## Point defects in crystals that contain potassium: outward shift of the neighbours and maximum gap near the Fermi level

The table lists outward shift of the neighbours and maximum gap near the Fermi level for 9 point defects in crystals that contain potassium. All values were calculated with r2SCAN in the unnamed code.

```
crystal  crystal structure                                      defect  mean outward shift of neighbours (Å)  max. gap near the Fermi level (eV)
KMo3Se3             P6_3/m                Mo vacancy, cell of 27 atoms                                -0.032                                0.25
K2GeAs2               Ibam                Ge vacancy, cell of 29 atoms                                 0.062                                0.42
K2PtCl4             P4/mmm                Pt vacancy, cell of 27 atoms                                 0.308                                2.16
KZnF3     cubic perovskite                 K vacancy, cell of 34 atoms                                 0.082                                4.80
K2O           antifluorite                 O vacancy, cell of 47 atoms                                 0.213                                1.49
KBiS2                 R-3m                 S vacancy, cell of 27 atoms                                -0.034                                1.34
K2Ga3               I4/mmm  Ga vacancy (5-fold site), cell of 29 atoms                                -0.454                                0.34
KLaZnH6               P3m1                La vacancy, cell of 53 atoms                                 0.277                                1.94
KFeSe2                C2/c                 K vacancy, cell of 31 atoms                                 0.055                                1.00
```

A larger outward shift of the neighbours mostly goes with a larger maximum gap near the Fermi level. Compare the Ge vacancy in K2GeAs2 and the S vacancy in KBiS2. For the Ge vacancy in K2GeAs2, the outward shift of the neighbours is 0.062 Å, for the S vacancy in KBiS2 it is -0.034 Å. So the outward shift of the neighbours of the Ge vacancy in K2GeAs2 is larger. But the maximum gap near the Fermi level of the Ge vacancy in K2GeAs2, 0.42 eV, is smaller than that of the S vacancy in KBiS2, 1.34 eV. The maximum gap near the Fermi level is largest for the K vacancy in KZnF3 (4.80 eV) and smallest for the Mo vacancy in KMo3Se3 (0.25 eV).